Table of density and mean nearest-neighbour distance for crystals of space group F-43m

For 11 crystals of space group F-43m, the density and mean nearest-neighbour distance were computed with PBEsol using VASP, and the results are collected in the following table. Unlike the other columns, the mean atomic mass is obtained directly from the composition.

```
crystal,mean atomic mass (u),density (g/cm³),mean nearest-neighbour distance (Å)
TaV4Mo,80.1,9.334,2.61
GaW4Se8,110.5,9.198,2.45
GaAgTe2,108.2,5.915,2.66
Li2HgBi,105.9,7.969,3.06
ScHfMn4,73.9,9.123,2.56
Ga2SbAs,84.0,5.440,2.51
ZrHfNb4,106.9,9.184,2.89
CaLiNbSnO6,35.5,4.691,2.13
LiGaAgPt,94.9,10.689,2.68
RbNaPtI6,118.3,5.267,2.94
Li2GaPd,47.5,5.814,2.60
```

Within this set, the density cannot be inferred from the mean nearest-neighbour distance in any clear way. The lowest density was calculated for CaLiNbSnO6, 4.691 g/cm³, whereas LiGaAgPt reaches the highest density in the set, 10.689 g/cm³.